**Computed change in volume per atom and substitution energy of point defects in crystals that contain niobium**

This data set lists the change in volume per atom and substitution energy of 8 point defects in crystals that contain niobium, all calculated with r2SCAN in VASP 6.6.1.

```
crystal     crystal structure                      defect  change in volume (%)  substitution energy (eV)
ZrNbF6                  Fm-3m  Sc-doped, cell of 32 atoms                -1.343                    -2.253
NbIr                   P4/mmm  Ta-doped, cell of 32 atoms                 0.048                    -0.142
NbSiAs                 P4/nmm  Ta-doped, cell of 24 atoms                -0.061                     0.312
Nb6BiSb                  Pm-3  Sn-doped, cell of 32 atoms                 0.220                     0.455
Hf2Ta2NbC5               C2/m   S-doped, cell of 30 atoms                 2.959                     0.641
TiNbC2                   R-3m  Mo-doped, cell of 28 atoms                 0.015                     2.155
Nb4Ag2O11                 R3c   N-doped, cell of 34 atoms                 0.756                     5.016
TaNb2VN4                 Pmm2  Pb-doped, cell of 32 atoms                 2.627                     7.899
```

The largest change in volume per atom in the table belongs to S-doped Hf2Ta2NbC5, at 2.959 %. The smallest belongs to Sc-doped ZrNbF6, at -1.343 %. There is a tendency, with some exceptions, for the change in volume per atom to be larger in crystals where the substitution energy is higher. Compare Mo-doped TiNbC2 with Sn-doped Nb6BiSb. Although Mo-doped TiNbC2 has the higher substitution energy (2.155 eV, against 0.455 eV for Sn-doped Nb6BiSb), its change in volume per atom of 0.015 % is smaller than the 0.220 % of Sn-doped Nb6BiSb.